## Computed values for elemental crystals: elastic constant C44 and Young's modulus

The table lists the elastic constant C44 and Young's modulus of 6 elemental crystals, calculated with revPBE+D3(BJ) in CP2K 2026.2.

```
crystal,C44 (GPa),Young's modulus (GPa)
Al (fcc),52.62,124
Ag (fcc),60.83,106
Te (P3_221),58.21,68
Se (P3_221),50.55,63
Cd (hcp),13.80,63
Tl (hcp),10.57,21
```

On the whole, the Young's modulus and the elastic constant C44 rise together: where the Young's modulus is higher, the elastic constant C44 is mostly higher too. Compare Al with Ag: the Young's modulus is higher for Al (124 GPa) than for Ag (106 GPa), while the elastic constant C44 of Al (52.62 GPa) is lower than that of Ag (60.83 GPa). This is an exception to the tendency. No crystal in the table has an elastic constant C44 above that of Ag, which is 60.83 GPa, and none has one below that of Tl, which is 10.57 GPa.